This table holds 14 crystals that contain aluminium. For each one it gives the mean nearest-neighbour distance, effective electron mass and effective hole mass, as calculated with PBE in VASP.

```
crystal     structure  mean nearest-neighbour distance (Å)  electron mass (mₑ)  hole mass (mₑ)
AlFeO3            R3c                               1.9090                3.90            2.53
LuAlBi2O6          R3                               2.0158                1.12            1.53
Sc4AlGa3N8        P-4                               2.0019                0.77            3.92
YAl3N4           C2/m                               2.0338                0.49            0.53
ScAl2InO6       P-3m1                               1.9418                0.44            1.60
Nb3Al3N8         R-3m                               1.9853                0.41            0.61
YAl2N3           Immm                               2.0798                0.39            0.40
Sc2Al3InN6         P1                               1.9543                0.37            1.13
Sc5Al3N8         P3m1                               1.9856                0.36            6.75
Al5GaAs3P3       P31m                               2.4123                0.35            0.31
Ga3AlN4            Cm                               1.9357                0.20            0.48
Al4Sb3P          Amm2                               2.5504                0.13            0.18
Al2AsP          P2_13                               2.3836                0.10            0.21
Al5GaInAs7         Cm                               2.4918                0.08            0.18
```

The table shows a trend. When the effective hole mass is larger, the mean nearest-neighbour distance is mostly smaller. Ga3AlN4 and Sc4AlGa3N8 are a counterexample. With 3.92 mₑ against 0.48 mₑ, Sc4AlGa3N8 has the larger effective hole mass. But its mean nearest-neighbour distance is larger: 2.0019 Å, against 1.9357 Å for Ga3AlN4. The mean nearest-neighbour distance is largest for Al4Sb3P (2.5504 Å) and smallest for AlFeO3 (1.9090 Å).